### Computed band gap, effective electron mass and effective hole mass for selected crystals that contain selenium

We calculated the band gap, effective electron mass and effective hole mass for 20 crystals that contain selenium with r2SCAN in VASP. The results are given in the table. All crystal structures had been relaxed beforehand with PBEsol. The mean atomic mass in the table was not a result of the calculations but followed directly from the formula.

```json
[
  {"crystal": "Au2SeC2SN2", "structure": "Pm", "band gap (eV)": 2.011, "electron mass (mₑ)": 1.132, "hole mass (mₑ)": 0.94, "mean atomic mass (u)": 69.63},
  {"crystal": "MgZn2Se3", "structure": "I-4m2", "band gap (eV)": 2.286, "electron mass (mₑ)": 0.155, "hole mass (mₑ)": 0.37, "mean atomic mass (u)": 65.33},
  {"crystal": "MgCd3Se2S2", "structure": "Amm2", "band gap (eV)": 1.688, "electron mass (mₑ)": 0.159, "hole mass (mₑ)": 0.37, "mean atomic mass (u)": 72.95},
  {"crystal": "AlBiSe3", "structure": "R3c", "band gap (eV)": 1.253, "electron mass (mₑ)": 0.491, "hole mass (mₑ)": 0.47, "mean atomic mass (u)": 94.58},
  {"crystal": "Ti3SnSe8", "structure": "P-4", "band gap (eV)": 1.148, "electron mass (mₑ)": 1.742, "hole mass (mₑ)": 1.33, "mean atomic mass (u)": 74.51},
  {"crystal": "MgZnSe2", "structure": "Pmn2_1", "band gap (eV)": 2.547, "electron mass (mₑ)": 0.177, "hole mass (mₑ)": 0.44, "mean atomic mass (u)": 61.91},
  {"crystal": "MgSc2Se4", "structure": "spinel", "band gap (eV)": 1.524, "electron mass (mₑ)": 0.482, "hole mass (mₑ)": 0.45, "mean atomic mass (u)": 61.44},
  {"crystal": "Zn5Se4S", "structure": "R3m", "band gap (eV)": 1.973, "electron mass (mₑ)": 0.146, "hole mass (mₑ)": 0.32, "mean atomic mass (u)": 67.48},
  {"crystal": "MgZnSe2", "structure": "Cm", "band gap (eV)": 2.468, "electron mass (mₑ)": 0.177, "hole mass (mₑ)": 0.44, "mean atomic mass (u)": 61.91},
  {"crystal": "ZnSe", "structure": "P6_3mc", "band gap (eV)": 1.971, "electron mass (mₑ)": 0.130, "hole mass (mₑ)": 0.31, "mean atomic mass (u)": 72.18},
  {"crystal": "Cu2SeC2SN2", "structure": "Pm", "band gap (eV)": 2.223, "electron mass (mₑ)": 1.771, "hole mass (mₑ)": 0.58, "mean atomic mass (u)": 36.27},
  {"crystal": "MgHgTeSe", "structure": "R3m", "band gap (eV)": 0.714, "electron mass (mₑ)": 0.081, "hole mass (mₑ)": 0.17, "mean atomic mass (u)": 107.87},
  {"crystal": "LiCoSeO", "structure": "R3m", "band gap (eV)": 1.128, "electron mass (mₑ)": 2.103, "hole mass (mₑ)": 3.47, "mean atomic mass (u)": 40.21},
  {"crystal": "In2CdSe4", "structure": "I-4", "band gap (eV)": 1.392, "electron mass (mₑ)": 0.139, "hole mass (mₑ)": 0.30, "mean atomic mass (u)": 93.99},
  {"crystal": "CsKSe3", "structure": "Cm", "band gap (eV)": 0.904, "electron mass (mₑ)": 0.453, "hole mass (mₑ)": 1.55, "mean atomic mass (u)": 81.78},
  {"crystal": "Zn2TeSe", "structure": "P3m1", "band gap (eV)": 1.068, "electron mass (mₑ)": 0.137, "hole mass (mₑ)": 0.28, "mean atomic mass (u)": 84.33},
  {"crystal": "Ta2Te2Se9", "structure": "Fdd2", "band gap (eV)": 0.547, "electron mass (mₑ)": 0.955, "hole mass (mₑ)": 0.81, "mean atomic mass (u)": 102.14},
  {"crystal": "YInPb2Se5", "structure": "Cmc2_1", "band gap (eV)": 1.681, "electron mass (mₑ)": 0.259, "hole mass (mₑ)": 1.00, "mean atomic mass (u)": 112.55},
  {"crystal": "Cs2TiCu2Se4", "structure": "P4_2/mcm", "band gap (eV)": 1.547, "electron mass (mₑ)": 0.821, "hole mass (mₑ)": 0.97, "mean atomic mass (u)": 84.07},
  {"crystal": "LiZnPTe2Se2", "structure": "C2", "band gap (eV)": 1.140, "electron mass (mₑ)": 0.688, "hole mass (mₑ)": 0.61, "mean atomic mass (u)": 73.78}
]
```

At one end of the range stood LiCoSeO, with an effective hole mass of 3.47 mₑ, the largest effective hole mass in the table. At the other end stood MgHgTeSe, with 0.17 mₑ. The table showed a tendency for the effective hole mass to be larger in crystals whose effective electron mass was larger. Comparing Cu2SeC2SN2 with CsKSe3 gave a counterexample. The effective electron mass of Cu2SeC2SN2, 1.771 mₑ, was larger than that of CsKSe3, 0.453 mₑ, whereas its effective hole mass, 0.58 mₑ, was smaller than the 1.55 mₑ found for CsKSe3. Another departure appeared when LiZnPTe2Se2 was compared with YInPb2Se5. Although LiZnPTe2Se2 had a larger effective electron mass (0.688 mₑ versus 0.259 mₑ), the effective hole mass we obtained for it, 0.61 mₑ, was smaller than that of YInPb2Se5, which was 1.00 mₑ.